For 14 crystals of space group P4/mmm that contain ruthenium, the table gives the formation energy, density and mean nearest-neighbour distance as calculated with LDA in VASP.

| crystal | formation energy (eV/atom) | density (g/cm³) | mean nearest-neighbour distance (Å) |
|---|---|---|---|
| Ca2TiRuO6 | -2.85 | 4.88 | 2.05 |
| La2AlRuS6 | -1.31 | 5.16 | 2.47 |
| Ba2TiRuO6 | -2.88 | 7.03 | 2.12 |
| Al2CoRu | -0.66 | 7.38 | 2.49 |
| Al2PdRu | -0.87 | 8.17 | 2.56 |
| Al2RhRu | -0.92 | 8.32 | 2.56 |
| Ru2SnPbO6 | -1.24 | 8.85 | 2.10 |
| ZrRuPb2O6 | -2.02 | 9.08 | 2.14 |
| TiRuPb2O6 | -2.01 | 9.33 | 2.09 |
| Cu3Ru | 0.19 | 10.41 | 2.50 |
| CuRu7 | 0.54 | 12.09 | 2.56 |
| TiTaRu2 | -0.52 | 12.34 | 2.64 |
| TaRuCN | -0.20 | 12.66 | 2.14 |
| Ga2IrRu | -0.42 | 13.54 | 2.57 |

As a tendency, the density is higher in those crystals whose formation energy is higher. Compare Al2CoRu and TiRuPb2O6: the first has the higher formation energy, -0.66 eV/atom against -2.01 eV/atom, but its density is lower, 7.38 g/cm³ against 9.33 g/cm³. A mean density of 7.26 g/cm³ is found for the 4 crystals that contain aluminium, compared with 10.02 g/cm³ for the rest. No crystal here exceeds Ga2IrRu in density, and none falls below Ca2TiRuO6.